For 9 crystals that contain zirconium we computed the mean nearest-neighbour distance, density and density of states near the Fermi level at the PBEsol level in CP2K 2026.2. The results are given in the following table. We list the mean atomic mass for reference. It is taken from the formula rather than computed.

```
crystal,mean atomic mass (u),mean nearest-neighbour distance (Å),density (g/cm³),DOS within 0.2 eV of the Fermi level (states/eV per atom)
ZrB2 (P6/mmm),38,2.0635,6.13,0.1
ZrSi4Ge4C (R3m),51,2.2766,4.25,0.5
Ba2ZrVO6 (P4/mmm),51,2.1631,6.29,0.3
Zr2NbN3 (P-6),53,2.1812,7.09,0.6
ZrNb4N5 (C2/m),53,2.1771,8.11,0.4
ZrMoSi3Ge (Amm2),57,2.7051,6.23,0.4
ZrV2 (cubic Laves),64,2.7264,6.62,1.9
Zr3Al3Cu2Pt (P-62m),75,2.6084,7.43,0.5
ZrHf3 (Pmm2),157,3.1157,11.80,0.8
```

Looking at the mean nearest-neighbour distance, ZrHf3 comes out on top with 3.1157 Å, and ZrB2 comes last with 2.0635 Å. Crystals with a higher mean atomic mass tend to have a larger mean nearest-neighbour distance as well, though not in every case. The trend does not hold for ZrNb4N5 and ZrSi4Ge4C. The mean atomic mass is 53 u for ZrNb4N5 and 51 u for ZrSi4Ge4C, while the mean nearest-neighbour distance is 2.1771 Å for ZrNb4N5, which is smaller than the 2.2766 Å of ZrSi4Ge4C.